This table holds calculated minimum direct gap, volume per atom and density for 12 crystals of space group I-42m. The method is r2SCAN, and the program is the unnamed code.

\begin{tabular}{lrrr}
\hline
crystal & minimum direct gap (eV) & volume per atom (Å³) & density (g/cm³) \\
\hline
LaLuGa2O6 & 4.377 & 11.204 & 8.14 \\
LaYGa2O6 & 4.163 & 11.323 & 6.79 \\
Zr2HfTiO8 & 4.063 & 11.013 & 6.74 \\
LaScGa2O6 & 3.608 & 10.971 & 6.35 \\
KTi2BiO6 & 2.499 & 11.749 & 6.22 \\
GaIn3Te4 & 0.169 & 32.169 & 5.97 \\
HfZnCu2S4 & 1.472 & 19.716 & 5.26 \\
ZnCd3S4 & 1.731 & 23.783 & 4.63 \\
NbCu3S4 & 0.633 & 18.681 & 4.58 \\
K3TaO8 & 4.105 & 15.017 & 3.93 \\
BaLi2GeS4 & 2.580 & 22.613 & 3.23 \\
CaBe3O4 & 5.773 & 8.677 & 3.14 \\
\hline
\end{tabular}

The largest volume per atom belongs to GaIn3Te4 (32.169 Å³), the smallest to CaBe3O4 (8.677 Å³). Crystals with a larger volume per atom mostly have a smaller minimum direct gap.

LaYGa2O6 and LaScGa2O6 break the pattern. The volume per atom of LaYGa2O6 is larger (11.323 Å³ against 10.971 Å³), but its minimum direct gap is larger (4.163 eV against 3.608 eV). Mean volume per atom: 11.422 Å³ for the 7 crystals that contain oxygen, 23.392 Å³ for the rest.